### Calculated volume per atom, elastic constant C12, elastic constant C11 and Poisson's ratio of crystals that contain titanium

This table collects 9 crystals that contain titanium together with their volume per atom, elastic constant C12, elastic constant C11 and Poisson's ratio. The values come from calculations with PET-OMat-S, run in UPET.

```json
[
  {"crystal": "Ti2InW", "structure": "P4/mmm", "volume per atom (Å³)": 17.73, "C12 (GPa)": 106.02, "C11 (GPa)": 233.85, "Poisson's ratio": 0.276},
  {"crystal": "TiTaSi", "structure": "P-62m", "volume per atom (Å³)": 15.81, "C12 (GPa)": 95.21, "C11 (GPa)": 304.97, "Poisson's ratio": 0.266},
  {"crystal": "Hf2Ti4CN", "structure": "P-3m1", "volume per atom (Å³)": 15.16, "C12 (GPa)": 113.00, "C11 (GPa)": 222.37, "Poisson's ratio": 0.335},
  {"crystal": "YTiFe4", "structure": "F-43m", "volume per atom (Å³)": 14.43, "C12 (GPa)": 64.55, "C11 (GPa)": 153.64, "Poisson's ratio": 0.272},
  {"crystal": "HfTiB2", "structure": "P4/mmm", "volume per atom (Å³)": 12.98, "C12 (GPa)": 211.10, "C11 (GPa)": 248.77, "Poisson's ratio": 0.370},
  {"crystal": "TiNbCo4", "structure": "R-3m", "volume per atom (Å³)": 12.45, "C12 (GPa)": 124.62, "C11 (GPa)": 339.67, "Poisson's ratio": 0.274},
  {"crystal": "TiNbCo8W2", "structure": "P3m1", "volume per atom (Å³)": 12.21, "C12 (GPa)": 135.07, "C11 (GPa)": 374.65, "Poisson's ratio": 0.298},
  {"crystal": "ZrTiNbN3", "structure": "P3m1", "volume per atom (Å³)": 10.91, "C12 (GPa)": 160.40, "C11 (GPa)": 410.90, "Poisson's ratio": 0.297},
  {"crystal": "ZrTi2CN2", "structure": "P3m1", "volume per atom (Å³)": 10.72, "C12 (GPa)": 141.83, "C11 (GPa)": 448.50, "Poisson's ratio": 0.241}
]
```

The largest volume per atom belongs to Ti2InW (17.73 Å³), and the smallest to ZrTi2CN2 (10.72 Å³). As a general tendency, the volume per atom is smaller where the elastic constant C11 is higher. Ti2InW and YTiFe4 go against this. With 233.85 GPa, Ti2InW has the higher elastic constant C11 (for YTiFe4 it is 153.64 GPa), but the volume per atom of Ti2InW, 17.73 Å³, is larger than that of YTiFe4, 14.43 Å³. We can split the table into two groups: 3 crystals that contain niobium, with a mean volume per atom of 11.86 Å³, and the rest, with a mean of 14.47 Å³.